Calculations with optB86b-vdW in VASP gave the band gaps of the 7 crystals that contain tantalum listed here. The crystal structures had been relaxed beforehand with LDA. The mean atomic mass listed for each crystal followed from its formula and was not computed. The calculations did not settle whether each of these crystals can be made. Some of them exist only on paper.

| crystal | structure | band gap (eV) | mean atomic mass (u) |
|---|---|---|---|
| Ta2W3C2N3 | Pm | 0.00 | 97.9 |
| Ti3TaCo12 | R-3m | 0.00 | 64.5 |
| TiTaNbC3 | P3m1 | 0.00 | 59.6 |
| NaTaNbCuO6 | R3 | 0.86 | 45.6 |
| KNaTaNbO6 | R3 | 2.34 | 43.2 |
| NaLiTaNbO6 | R3 | 3.28 | 40.0 |
| K2Li8TaNbO10 | P1 | 4.21 | 25.8 |

The crystals with the larger band gap generally had the lower mean atomic mass. Divided into the 4 crystals that contain oxygen and the remaining ones, the table gave mean values of band gap of 2.67 eV and 0.00 eV.